Calculated lattice parameter a, elastic constant C13 and shear modulus for crystals of space group P312

All values in the following table come from MACE-MPA-0 calculations in MACE 0.3.16 and give the lattice parameter a, elastic constant C13 and shear modulus of 17 crystals of space group P312.

| crystal | a (Å) | C13 (GPa) | shear modulus (GPa) |
|---|---|---|---|
| Al7Ir3WMo | 4.9229 | 113.3 | 68.61 |
| LuTiSeO6 | 5.0685 | 106.1 | 60.36 |
| LuTiSO6 | 4.8433 | 105.5 | 73.26 |
| LaTiSO6 | 4.9663 | 104.1 | 56.99 |
| Hf6CO | 5.6047 | 93.9 | 62.37 |
| Al7Ni3WMo | 4.8165 | 92.8 | 55.43 |
| YTiSO6 | 4.8878 | 92.3 | 65.38 |
| Al10WMo | 4.8832 | 90.9 | 79.32 |
| InAg5PO6 | 5.5315 | 88.1 | 37.88 |
| NbAl10W | 4.9190 | 85.6 | 79.34 |
| InAg5SbO6 | 5.7802 | 83.9 | 28.03 |
| InAg5BiO6 | 5.9937 | 67.1 | 17.20 |
| CaHfMoO6 | 5.3386 | 49.5 | 43.65 |
| SrNbAsO6 | 5.1889 | 44.9 | 40.10 |
| TaPbAsO6 | 5.2152 | 43.2 | 41.75 |
| BaNbAsO6 | 5.2300 | 42.5 | 38.27 |
| BaBiAsO6 | 5.3293 | 38.0 | 33.26 |

Looking at the shear modulus, the values span from 17.20 GPa for InAg5BiO6 to 79.34 GPa for NbAl10W. Sorting the table by shear modulus shows the lattice parameter a mostly falling, so crystals with a higher shear modulus usually have a smaller lattice parameter a.

The tendency does not hold for Hf6CO and SrNbAsO6. Although the shear modulus of Hf6CO is higher (62.37 GPa against 40.10 GPa), its lattice parameter a is larger than that of SrNbAsO6 (5.6047 Å against 5.1889 Å). Splitting the table helps here: the 3 crystals that contain indium reach a mean shear modulus of 27.70 GPa, and the remaining ones 57.01 GPa. Whether all of these crystals can be made is not something these calculations can answer, and some of them exist only on paper.